Calculated mean nearest-neighbour distance and density of crystals that contain bismuth

Using SevenNet at the SevenNet-l3i5 level, the mean nearest-neighbour distance and density were obtained for 17 crystals that contain bismuth. They are listed below. The mean atomic mass is not a calculated result. It follows from the formula.

| crystal | structure | mean atomic mass (u) | mean nearest-neighbour distance (Å) | density (g/cm³) |
|---|---|---|---|---|
| DyBi2ClO4 | P4/mmm | 85.0 | 2.415 | 8.189 |
| NaBiO3 | R-3 | 56.0 | 2.189 | 6.136 |
| CaTiPbBiO6 | F-43m | 60.0 | 2.176 | 6.978 |
| Ba2Bi2O5 | P2_1/c | 85.8 | 2.245 | 7.136 |
| GaGeBiSe4 | I-4m2 | 95.3 | 2.746 | 6.207 |
| Mg2Bi | I4/mmm | 85.9 | 3.222 | 5.542 |
| AlFeBi2O6 | P4/mmm | 59.7 | 2.057 | 8.701 |
| Bi8Te3SeO8 | C2/m | 113.1 | 2.561 | 9.206 |
| Bi2TeO2 | I4/mmm | 115.5 | 2.582 | 9.204 |
| BaBiO3 | Fm-3m | 78.9 | 2.370 | 7.538 |
| AlBiAsP | Pmm2 | 85.5 | 2.517 | 5.028 |
| GaIn2BiP2 | P3m1 | 95.0 | 2.534 | 5.551 |
| TiAlBi2O6 | Fm-3m | 58.9 | 2.074 | 8.416 |
| GeBi2Se4 | I-4m2 | 115.2 | 2.877 | 6.783 |
| Mg6BiSbAs2 | Fmm2 | 62.6 | 2.752 | 3.784 |
| TiFe2BiO6 | R3 | 46.5 | 2.010 | 6.326 |
| Ca2NbBiO6 | I4/m | 47.8 | 2.137 | 5.479 |

The extremes of mean nearest-neighbour distance are Mg2Bi with 3.222 Å and TiFe2BiO6 with 2.010 Å. Crystals with a higher mean atomic mass mostly have a larger mean nearest-neighbour distance as well. The tendency does not hold for Ba2Bi2O5 and Mg6BiSbAs2. Although Ba2Bi2O5 has the higher mean atomic mass of the two (85.8 u, 62.6 u), its mean nearest-neighbour distance of 2.245 Å is smaller than the 2.752 Å of Mg6BiSbAs2. Compare Ba2Bi2O5 and Mg2Bi: the mean atomic mass is 85.8 u and 85.9 u, practically the same, but the mean nearest-neighbour distance is 2.245 Å and 3.222 Å.